Band gaps calculated for crystals that contain oxygen

Using VASP, we computed the band gaps of 16 crystals that contain oxygen at the DSH level. The results are listed in the table. The geometries underlying these results were relaxed with r2SCAN in a preceding step. The mean atomic mass is determined by the composition and is therefore not an outcome of the calculations.

| crystal | structure | mean atomic mass (u) | band gap (eV) |
|---|---|---|---|
| Li2O | antifluorite | 9.96 | 8.963 |
| LiAlO2 | R-3m | 16.48 | 10.493 |
| Ti2SiGeO8 | I-4m2 | 27.04 | 5.287 |
| AlCuO2 | R-3m | 30.63 | 4.239 |
| Y2Si2O7 | C2/m | 31.45 | 8.550 |
| Zr2SiGeO8 | I-4m2 | 34.26 | 7.788 |
| AgGeBO4 | I-4 | 36.47 | 5.524 |
| Al2Cu2S3O | Pm | 36.65 | 2.287 |
| SiGeSn2O8 | I-4m2 | 38.84 | 4.666 |
| ZnO | rock salt | 40.69 | 3.370 |
| ZrO2 | P4_2/nmc | 41.07 | 6.688 |
| AgSnBO4 | I-4 | 43.06 | 3.939 |
| ZrSnO4 | I4_1/a | 45.66 | 5.936 |
| Hf2SiGeO8 | I-4m2 | 48.81 | 8.175 |
| TaInO4 | P2/c | 59.96 | 6.169 |
| La2O3 | R-3c | 65.16 | 6.204 |

No systematic correlation between the band gap and the mean atomic mass is apparent in these data. Along the series Ti2SiGeO8 5.287 eV, Zr2SiGeO8 7.788 eV, Hf2SiGeO8 8.175 eV, in which a single element is replaced by the next member down its group, the band gap increases at every step.